# Maximum atomic spin moment, lattice parameter c and lattice parameter b of crystals of space group Pmn2_1 that contain phosphorus

Below are the maximum atomic spin moment, lattice parameter c and lattice parameter b of 10 crystals of space group Pmn2_1 that contain phosphorus. None of these values is measured: each was calculated with PBEsol, using VASP.

| crystal | max. spin moment of an atom (μB) | c (Å) | b (Å) |
|---|---|---|---|
| MnFeP2 | 0.74 | 5.779 | 5.18 |
| Fe3NiP2 | 1.59 | 6.516 | 5.56 |
| FeCo2WP2 | 1.73 | 6.580 | 5.68 |
| Mn2CoNiP2 | 2.46 | 6.622 | 5.77 |
| Fe3NiAsP | 1.69 | 6.636 | 5.72 |
| MnFeNi2P2 | 1.88 | 6.662 | 5.54 |
| MnCo2WP2 | 2.63 | 6.664 | 5.80 |
| ScMnNi2P2 | 2.93 | 6.879 | 6.00 |
| TiNb2MnP2 | 1.74 | 7.577 | 6.36 |
| HfNb2MnP2 | 1.88 | 7.824 | 6.55 |

Crystals with a larger maximum atomic spin moment tend to have a larger lattice parameter c as well, although the trend is not perfect. The trend does not hold everywhere. Compare Mn2CoNiP2 and TiNb2MnP2, with a maximum atomic spin moment of 2.46 μB and 1.74 μB respectively. Although Mn2CoNiP2 has the larger maximum atomic spin moment, its lattice parameter c of 6.622 Å is smaller than the 7.577 Å found for TiNb2MnP2. For the 5 crystals that contain iron, the mean maximum atomic spin moment comes to 1.53 μB. For all other crystals it is 2.33 μB.